The table lists the density and mean nearest-neighbour distance of 12 crystals of three elements, calculated with r2SCAN in the unnamed code. No calculation is needed for the mean atomic mass, which the formula fixes.

```
crystal    structure  density (g/cm³)  mean nearest-neighbour distance (Å)  mean atomic mass (u)
Al3Ni2Au3       P4mm            11.27                                 2.57                    99
CuPd2Sn       P4/mmm            10.64                                 2.72                    99
Hf3GeO8         Pmmm             8.61                                 2.01                    61
Ba3Tl2O6      I4/mmm             7.50                                 2.30                    83
InAuTe2          R3m             6.91                                 2.75                   142
Cd5TeS4        I-4m2             5.00                                 2.58                    82
Sc3GaO6           R3             4.48                                 2.01                    30
Si3SnC4           Cm             4.42                                 1.80                    31
Ti3VO8          Immm             4.36                                 1.93                    27
Sc3InN4        P-43m             4.32                                 2.11                    38
Al3InAs4       I-42m             4.26                                 2.48                    62
Si3GeC2         P2_1             3.78                                 1.99                    30
```

In this set, the mean nearest-neighbour distance is largest for InAuTe2 (2.75 Å) and smallest for Si3SnC4 (1.80 Å). Broadly, a larger mean nearest-neighbour distance goes with a higher mean atomic mass in this set. Despite a mean nearest-neighbour distance of 2.01 Å, larger than the 1.80 Å of Si3SnC4, Sc3GaO6 has a mean atomic mass of 30 u, which is lower than the 31 u of Si3SnC4.